# Results for density of states near the Fermi level, mean nearest-neighbour distance and density of crystals that contain lead

For 10 crystals that contain lead, the density of states near the Fermi level, mean nearest-neighbour distance and density were calculated with PBE in GPAW, and the results are collected in the following table.

```
crystal         structure  DOS within 0.2 eV of the Fermi level (states/eV per atom)  mean nearest-neighbour distance (Å)  density (g/cm³)
Mg2Pb        antifluorite                                                       0.10                                 2.99             5.17
GePb             wurtzite                                                       0.16                                 2.78             7.02
MgPb                 R-3m                                                       0.31                                 3.19             7.20
SnPb3               P-4m2                                                       0.25                                 2.99             7.37
CaRu2PbO6           I-42m                                                       0.57                                 2.10             7.47
SiPb                I-4m2                                                       0.49                                 2.89             7.95
In2Pb         cubic Laves                                                       0.50                                 3.33             8.25
ZrTi2Sn2Pb2          Fmmm                                                       0.80                                 2.96             8.60
V3Pb                Pm-3n                                                       1.36                                 2.59             9.42
Pt4PbBi2Sb           Pmm2                                                       0.45                                 2.81            13.84
```

Of all entries, the density of states near the Fermi level of V3Pb is the highest, with 1.36 states/eV per atom. The density of states near the Fermi level of Mg2Pb is the lowest, with 0.10 states/eV per atom. Crystals with a higher density of states near the Fermi level tend to have a higher density as well. The tendency does not hold for CaRu2PbO6 and Pt4PbBi2Sb. Here CaRu2PbO6 has the higher density of states near the Fermi level (0.57 states/eV per atom, against 0.45 states/eV per atom for Pt4PbBi2Sb), but its density, 7.47 g/cm³, is lower than the 13.84 g/cm³ found for Pt4PbBi2Sb.